For 13 crystals with the rutile structure I computed the density, lattice parameter c and volume per atom with PBEsol. The calculations were carried out in SIESTA, and the table summarizes the results.

```
crystal  density (g/cm³)  c (Å)  volume per atom (Å³)
MgH2               1.434  3.043                10.160
SiS2               2.922  3.349                17.468
TiS2               3.253  3.350                19.055
CaBr2              3.385  4.362                32.690
VS2                3.781  3.147                16.846
TiO2               4.267  2.948                10.360
RuS2               5.340  3.644                17.124
ZrO2               5.348  3.252                12.753
RuSe2              6.988  3.844                20.517
RuO2               7.115  3.101                10.353
PdO2               7.138  3.180                10.734
RhO2               7.267  3.091                10.275
HfO2               9.397  3.211                12.398
```

The calculated lattice parameter c is smallest for TiO2, with 2.948 Å, and largest for CaBr2, with 4.362 Å. Crystals with a larger lattice parameter c tend to have a larger volume per atom as well, although the trend is not strict. An exception is RhO2: its lattice parameter c of 3.091 Å is larger than that of TiO2 (2.948 Å), but its volume per atom is smaller, 10.275 Å³ compared with 10.360 Å³. I also find the opposite behaviour for HfO2 and VS2, where the larger lattice parameter c belongs to HfO2 (3.211 Å, compared with 3.147 Å for VS2) but the volume per atom of HfO2, 12.398 Å³, is smaller than the 16.846 Å³ obtained for VS2. Splitting the table, the 6 crystals that contain oxygen average 3.131 Å in lattice parameter c, while the others average 3.534 Å. The lattice parameter c increases steadily along the series RuO2 3.101 Å, RuS2 3.644 Å, RuSe2 3.844 Å, in which a single element moves down its group.